# Crystals of space group Cm and their mean nearest-neighbour distance, minimum direct gap and effective electron mass

Below are the mean nearest-neighbour distance, minimum direct gap and effective electron mass of 6 crystals of space group Cm. All values were calculated with TPSS using VASP.

| crystal | mean nearest-neighbour distance (Å) | minimum direct gap (eV) | electron mass (mₑ) |
|---|---|---|---|
| Ga5As4P | 2.4348 | 0.690 | 0.042 |
| Y2GaN3 | 2.1110 | 1.214 | 0.237 |
| Ga3InO6 | 1.8952 | 1.850 | 0.213 |
| ScIn3O6 | 2.0935 | 1.864 | 0.248 |
| ScGa3O6 | 1.8909 | 2.753 | 0.294 |
| Sc3InO6 | 2.0610 | 3.697 | 0.586 |

Ga5As4P comes out on top for mean nearest-neighbour distance with 2.4348 Å, while ScGa3O6 sits at the bottom with 1.8909 Å. Where the minimum direct gap is larger, the mean nearest-neighbour distance is usually smaller. ScIn3O6 and Ga3InO6 go against this. The minimum direct gap of ScIn3O6 is larger (1.864 eV versus 1.850 eV), but its mean nearest-neighbour distance, 2.0935 Å, is larger than the 1.8952 Å of Ga3InO6.